Using GFN1-xTB in tblite, we calculated the mean nearest-neighbour distance and density of 11 crystals that contain phosphorus, and the results are listed below. The column for mean atomic mass is taken from the formula of each crystal, not from the calculations.

```
crystal,structure,mean nearest-neighbour distance (Å),mean atomic mass (u),density (g/cm³)
AlB3P4,P3m1,2.04,22.9,2.7
Al3AsP2,Pmm2,2.39,36.3,2.8
Al3InBP5,Cm,2.27,36.1,3.0
Al2InP3,Cm,2.42,43.6,3.1
Al5Ga3SbP7,Cm,2.40,42.7,3.2
Al4GaIn2P7,Imm2,2.42,44.6,3.2
Al3InAs2P2,Pmm2,2.41,50.9,3.7
AlGa2AsP2,P3m1,2.42,50.5,3.7
Al3In5P8,R3m,2.48,56.4,3.8
AlGa3As2P2,Pmm2,2.43,56.0,4.1
Al4Ga3As6P,Cm,2.42,57.0,4.2
```

There is a general tendency for the density to be higher in crystals whose mean atomic mass is higher. Exceptions exist. Take Al3AsP2: its mean atomic mass, 36.3 u, is higher than that of Al3InBP5, 36.1 u. Yet its density, 2.8 g/cm³, is lower than that of Al3InBP5, 3.0 g/cm³. The lower density of Al3AsP2 compared with Al3InBP5 is explained by volume per atom. Its atoms occupy 21.43 Å³ each, against 20.31 Å³ in Al3InBP5, which more than offsets their higher mass. Density is simply mean atomic mass over volume per atom. Of all entries, Al4Ga3As6P has the highest density at 4.2 g/cm³, and AlB3P4 has the lowest density at 2.7 g/cm³. Of the crystals listed, 5 contain arsenic. Their mean density is 3.7 g/cm³, while the others have a mean of 3.2 g/cm³.